Below are 12 point defects in crystals that contain lanthanum. For each one, the table gives density of states near the Fermi level and defect formation energy. The values come from r2SCAN calculations in VASP.

```
crystal   crystal structure                               defect  DOS within 0.4 eV of the Fermi level (states/eV per atom)  defect formation energy (eV)
LaPd2Ge2             I4/mmm         Pd vacancy, cell of 24 atoms                                                      0.540                         1.454
LaSi2              I4_1/amd    Si interstitial, cell of 31 atoms                                                      0.426                         4.280
LaIn3            Cu3Au type  La-on-In antisite, cell of 32 atoms                                                      0.457                        −0.396
LaCu7O12               Im-3     O interstitial, cell of 41 atoms                                                      0.382                         2.644
La2MgIn9              P-3m1    Mg interstitial, cell of 37 atoms                                                      0.472                         0.133
LaRh3B2              P6/mmm   Rh-on-B antisite, cell of 36 atoms                                                      0.397                         1.872
LaS               rock salt          S vacancy, cell of 31 atoms                                                      0.576                         5.255
LaRu4P12               Im-3    Xe interstitial, cell of 35 atoms                                                      0.124                        11.887
La5Sn3             P6_3/mcm     H interstitial, cell of 33 atoms                                                      0.831                        −1.037
LaC2                 I4/mmm     O interstitial, cell of 25 atoms                                                      0.257                        −3.016
LaFeSi               P4/nmm         Fe vacancy, cell of 23 atoms                                                      0.821                         1.008
LaIr3B2              P6/mmm          B vacancy, cell of 35 atoms                                                      0.367                         0.824
```

The defect formation energy ranges from −3.016 eV for the O interstitial in LaC2 to 11.887 eV for the Xe interstitial in LaRu4P12. Is density of states near the Fermi level related to defect formation energy in this table? Not in any clear way.

Defect energies are given for neutral defects, with atoms taken from or added to the pure elements.